### Crystals that contain silicon: mean nearest-neighbour distance and formation energy

Calculations with PBEsol in VASP 6.6.1 gave the mean nearest-neighbour distance and formation energy of 11 crystals that contain silicon. The table shows the results. The mean atomic mass is not a calculated result. It follows from the formula.

| crystal | structure | mean nearest-neighbour distance (Å) | formation energy (eV/atom) | mean atomic mass (u) |
|---|---|---|---|---|
| Zr2NbSiO8 | P-4m2 | 1.975 | −2.825 | 36 |
| ZrPt2Si2 | I4/mmm | 2.472 | −0.892 | 108 |
| LaIr3SiGe | P6/mmm | 2.579 | −0.826 | 136 |
| Ti2Ni2SiGe | R3m | 2.384 | −0.781 | 52 |
| Ti3MoSi2 | Fmm2 | 2.541 | −0.690 | 49 |
| Ni3IrSi4 | Pm | 2.302 | −0.630 | 60 |
| ZrCo6SiGe5 | P6mm | 2.414 | −0.448 | 64 |
| Ni4RuSi10 | R-3m | 2.335 | −0.444 | 41 |
| Co2NiPtSi2Ge2 | P4mm | 2.365 | −0.369 | 72 |
| K6Au2Si3Ge5 | Pm | 2.785 | −0.215 | 67 |
| Si4Ge9Sn3 | P3m1 | 2.460 | 0.080 | 70 |

The lowest formation energy belongs to Zr2NbSiO8 (−2.825 eV/atom). The highest belongs to Si4Ge9Sn3 (0.080 eV/atom). There is no clear trend between the formation energy and the mean nearest-neighbour distance among these crystals. The 3 crystals that contain zirconium have a mean formation energy of −1.388 eV/atom. The others have a mean of −0.484 eV/atom.